### Crystals that contain sodium: band gaps

Using VASP with LAK, we calculated the band gaps of 18 crystals that contain sodium. The results are tabulated here. All structures had previously been relaxed at the PBE level. The formula alone determines the mean atomic mass listed in the table.

| crystal | structure | band gap (eV) | mean atomic mass (u) |
|---|---|---|---|
| NaO3 | I4/mcm | 0.000 | 17.7 |
| Na2TaNbO6 | Fm-3m | 2.493 | 41.6 |
| NaZr2BiO6 | C2/m | 3.576 | 51.0 |
| NaLiTaNbO6 | R3 | 3.783 | 40.0 |
| Na3BrCl2 | P-6m2 | 4.598 | 36.6 |
| Na6TeC | P-6m2 | 0.000 | 34.7 |
| NaHgCl2 | P4/mmm | 0.000 | 73.6 |
| NaLaHf2O6 | Amm2 | 4.471 | 61.5 |
| Na2TaNbO6 | R3 | 3.288 | 41.6 |
| NaLaZr2O6 | Fm-3m | 3.288 | 44.0 |
| Na4PNF2 | P3m1 | 0.000 | 21.9 |
| Na2Nb2Se3O3 | R3 | 0.926 | 51.7 |
| NaNbO3 | R3c | 3.411 | 32.8 |
| NaLiNb2O6 | R3 | 3.795 | 31.2 |
| NaCuCl2 | P4/mmm | 0.940 | 39.4 |
| Na3BiO4 | P2/c | 1.432 | 42.7 |
| NaEuTl2 | P4/mmm | 0.000 | 145.9 |
| NaLiB2O4 | I-4 | 7.698 | 14.4 |

In this set, mean atomic mass and band gap appear unrelated. The 3 crystals that contain lithium have a mean band gap of 5.092 eV, the others 1.895 eV.